## The elastic constant C12 and longitudinal speed of sound of crystals of two elements

Using optB88-vdW in CP2K 2026.2, I worked out the elastic constant C12 and longitudinal speed of sound for 9 crystals of two elements, and these calculated values make up the table below.

```
crystal	structure	C12 (GPa)	longitudinal speed of sound (km/s)
VC	rock salt	137.2	10.07
TiB	rock salt	56.8	8.21
PtP2	Pa-3	59.2	6.08
ScAg	CsCl type	70.4	4.47
ScPt	CsCl type	123.3	4.24
Hf2Pd	I4/mmm	90.8	4.04
YAg	CsCl type	56.5	4.03
CdSe	zinc blende	41.5	3.48
LaAg	CsCl type	48.9	3.15
```

- The longitudinal speed of sound is highest for VC, at 10.07 km/s, and lowest for LaAg, at 3.15 km/s.
- In most cases a higher longitudinal speed of sound goes with a higher elastic constant C12.
- One exception concerns TiB and ScPt. The longitudinal speed of sound is higher for TiB (8.21 km/s) than for ScPt (4.24 km/s), while the elastic constant C12 of TiB, at 56.8 GPa, is lower than that of ScPt, at 123.3 GPa.
- The 3 crystals that contain silver have a mean longitudinal speed of sound of 3.88 km/s, whereas the others have a mean of 6.02 km/s.
- Along ScAg 4.47 km/s, YAg 4.03 km/s, LaAg 3.15 km/s the longitudinal speed of sound drops with each step down the group.